### Calculated minimum direct gap and electron affinity for films with (11-20) faces

Using GPAW and HSE06@PBE, the minimum direct gap and electron affinity were calculated for 17 films with (11-20) faces. The results are tabulated below. Structural relaxation was carried out beforehand with PBE, and the resulting structures were used without further change.

| crystal | crystal structure | film | minimum direct gap (eV) | electron affinity (eV) |
|---|---|---|---|---|
| Cs3HBr2(11-20) | P-6m2 | 9.8 Å | 3.422 | 1.10 |
| CsRbI2(11-20) | R-3m | 13.5 Å | 4.263 | 1.58 |
| MgO(11-20) | P6_3/mmc | 8.8 Å | 4.551 | 2.04 |
| SiGe(11-20) | P3m1 | 4.0 Å, H-capped | 2.752 | 2.69 |
| Li3P(11-20) | P6_3/mmc | 6.3 Å | 1.640 | 2.90 |
| Na2TaNbO6(11-20) | R-3 | 11.1 Å | 4.691 | 2.98 |
| Mg2AsI(11-20) | R3m | 6.7 Å | 2.046 | 3.34 |
| SnPbSeS(11-20) | R3m | 8.5 Å | 1.666 | 3.40 |
| AlSb(11-20) | wurtzite | 4.4 Å | 2.163 | 3.52 |
| ZnCdTeSe(11-20) | P3m1 | 6.5 Å | 2.512 | 3.65 |
| CdZnS2(11-20) | P3m1 | 6.0 Å | 3.201 | 3.66 |
| Al2Ga3Sb5(11-20) | – | 9 Å, Sb at the surface | 1.526 | 3.72 |
| GaAlSb2(11-20) | R3m | 8.8 Å | 1.524 | 3.73 |
| InP(11-20) | wurtzite | 14.7 Å | 1.628 | 3.98 |
| GaBP2(11-20) | P3m1 | 8.8 Å | 1.742 | 4.00 |
| BiSb(11-20) | R3m | 9.0 Å | 0.581 | 4.20 |
| AlGa2As3(11-20) | P3m1 | 6.1 Å | 1.275 | 4.58 |

Of all entries, AlGa2As3(11-20) shows the largest electron affinity (4.58 eV). At the other end stands Cs3HBr2(11-20), with 1.10 eV. There is a general tendency for the minimum direct gap to decrease as the electron affinity increases, with some departures from it. CdZnS2(11-20) and Li3P(11-20) run counter to this tendency. CdZnS2(11-20) has the larger electron affinity of the two, 3.66 eV against 2.90 eV, but a larger minimum direct gap, 3.201 eV against 1.640 eV. Another exception concerns Na2TaNbO6(11-20) and Cs3HBr2(11-20). Although the electron affinity of Na2TaNbO6(11-20) (2.98 eV) is larger than that of Cs3HBr2(11-20) (1.10 eV), the minimum direct gap of Na2TaNbO6(11-20) (4.691 eV) is larger than that of Cs3HBr2(11-20) (3.422 eV). CdZnS2(11-20) and GaAlSb2(11-20) have nearly the same electron affinity (3.66 eV and 3.73 eV) but clearly different minimum direct gaps (3.201 eV and 1.524 eV).